**Films that contain oxygen compared by ionisation energy, band gap, electron affinity and surface energy**

For 10 films that contain oxygen we calculated the ionisation energy, band gap, electron affinity and surface energy with r2SCAN, using GPAW. The results are collected in the table below.

```
crystal	crystal structure	film	ionisation energy (eV)	band gap (eV)	electron affinity (eV)	surface energy (J/m²)
SnO2(110)	rutile	13.5 Å	7.828	1.387	6.441	1.319
TaNO(001)	P2_1/c	10.3 Å	7.198	2.211	4.987	1.852
Al2Ge2O7(001)	C2/c	9.1 Å	8.287	4.216	4.070	1.338
SiO2(100)	rutile	6.3 Å	9.122	5.610	3.512	1.307
ZrGeO4(001)	I4_1/a	5.3 Å	7.713	4.325	3.388	1.114
NaNO2(110)	Imm2	9.1 Å	5.992	2.884	3.109	0.167
ZrHfO4(110)	I4_1/a	3.6 Å	6.413	4.198	2.215	1.071
BaWO4(001)	I4_1/a	12.5 Å	7.193	4.997	2.196	0.445
MgO(110)	zinc blende	21.2 Å	5.772	3.655	2.117	1.521
Al2Si2O7(001)	C2/c	8.8 Å	6.973	5.501	1.472	1.620
```

The largest electron affinity in the table belongs to SnO2(110), and the smallest electron affinity belongs to Al2Si2O7(001). The table shows a positive tendency between ionisation energy and electron affinity. A higher ionisation energy mostly comes with a larger electron affinity.

SiO2(100) and SnO2(110) go against this tendency. The ionisation energy of SiO2(100) (9.122 eV) is higher than that of SnO2(110) (7.828 eV), yet its electron affinity (3.512 eV) is smaller than the electron affinity of SnO2(110) (6.441 eV). TaNO(001) and BaWO4(001) have nearly the same ionisation energy (7.198 eV and 7.193 eV), but clearly different electron affinity: 4.987 eV against 2.196 eV.